## Density of states near the Fermi level, change in volume per atom and distance to the site's neighbours of point defects in crystals that contain tantalum

Each of the 17 point defects in crystals that contain tantalum below appears with its density of states near the Fermi level, change in volume per atom and distance to the site's neighbours. The values come from calculations with LDA in the unnamed plane-wave code.

| crystal | crystal structure | defect | DOS within 0.4 eV of the Fermi level (states/eV per atom) | change in volume (%) | mean distance to neighbours (Å) |
|---|---|---|---|---|---|
| Mg2TaPt3 | P4/mmm | Zn-doped, cell of 24 atoms | 0.40 | −0.851 | 2.75 |
| Hf3TaNb2N6 | P3m1 | Ti-doped, cell of 48 atoms | 0.30 | −0.736 | 2.17 |
| TaNbC2 | P-6m2 | W-doped, cell of 36 atoms | 0.70 | −0.556 | 2.20 |
| TaRe | Cmmm | Nb-doped, cell of 32 atoms | 0.54 | −0.016 | 2.72 |
| TiTa3C3 | R3m | Nb-doped, cell of 28 atoms | 0.43 | 0.074 | 2.22 |
| TaC | rock salt | Sc-doped, cell of 54 atoms | 0.30 | 0.154 | 2.23 |
| Ta2Si | Ibam | 25% Nb, −1% biaxial strain in the (100) plane | 0.62 | 0.172 | 2.97 |
| HfTa2C3 | Immm | B-doped, −1.5% biaxial strain in the (001) plane, cell of 30 atoms | 0.27 | 0.293 | 2.24 |
| TaNb2C3 | Immm | Zr-doped, +2% biaxial strain in the (001) plane, cell of 30 atoms | 0.35 | 0.451 | 2.27 |
| TaCr3CN3 | P3m1 | B-doped, cell of 32 atoms | 0.49 | 0.588 | 2.16 |
| TiTaW2Mo4 | R-3m | Hf-doped, cell of 32 atoms | 0.59 | 0.806 | 2.74 |
| Ta2W2CN3 | Cmm2 | Hf-doped, cell of 32 atoms | 0.13 | 0.832 | 2.23 |
| Ta2Nb4C3 | Cm | Zr-doped, cell of 27 atoms | 0.48 | 0.987 | 2.24 |
| TaAl3 | I4/mmm | 11.1% Zr | 0.20 | 1.088 | 2.82 |
| YTaC2 | R-3m | Zr-doped, cell of 28 atoms | 0.20 | 1.314 | 2.29 |
| TiTaAl2 | C2/m | Pb-doped, cell of 36 atoms | 0.59 | 1.384 | 2.88 |
| TiTaNbC3 | P3m1 | Sn-doped, cell of 24 atoms | 0.31 | 1.544 | 2.24 |

Knowing the density of states near the Fermi level of a crystal here tells little about its change in volume per atom. At the top of the range in density of states near the Fermi level stands W-doped TaNbC2 with 0.70 states/eV per atom. At the bottom stands Hf-doped Ta2W2CN3 with 0.13 states/eV per atom.